**Crystals that contain zinc and their calculated band gaps**

The following table gives band gaps for 9 crystals that contain zinc. The values were obtained from GLLB-SC calculations performed with GPAW 26.7.0. The geometries were not optimised in these runs but taken from relaxations performed with r2SCAN. The values of mean atomic mass derive from the composition, not from the calculations.

| crystal | structure | band gap (eV) | mean atomic mass (u) |
|---|---|---|---|
| ZnCdTe2 | I-42d | 1.6 | 108 |
| ZnCdHgS3 | Cm | 1.7 | 79 |
| Zn2TeS | R3m | 0.9 | 73 |
| MgZn4Hg3S8 | R3m | 1.9 | 72 |
| BaSrZnP2 | Cmc2_1 | 1.6 | 70 |
| ZnSiAs2 | I-42d | 2.0 | 61 |
| MgZn3Cd2O6 | Cm | 2.1 | 45 |
| VZn2N3 | Cmc2_1 | 2.1 | 37 |
| Na2Zn2O3 | P4_32_12 | 3.5 | 32 |

Among the crystals listed, Na2Zn2O3 has the largest band gap (3.5 eV) and Zn2TeS the smallest (0.9 eV). In general, the mean atomic mass is lower where the band gap is larger, although the trend is not strict. The tendency does not hold for ZnCdTe2 and Zn2TeS. Although ZnCdTe2 has a larger band gap (1.6 eV, against 0.9 eV for Zn2TeS), its mean atomic mass of 108 u is higher than the 73 u of Zn2TeS. For the 3 crystals that contain sulfur, the band gap averages 1.5 eV. The remaining crystals average 2.1 eV.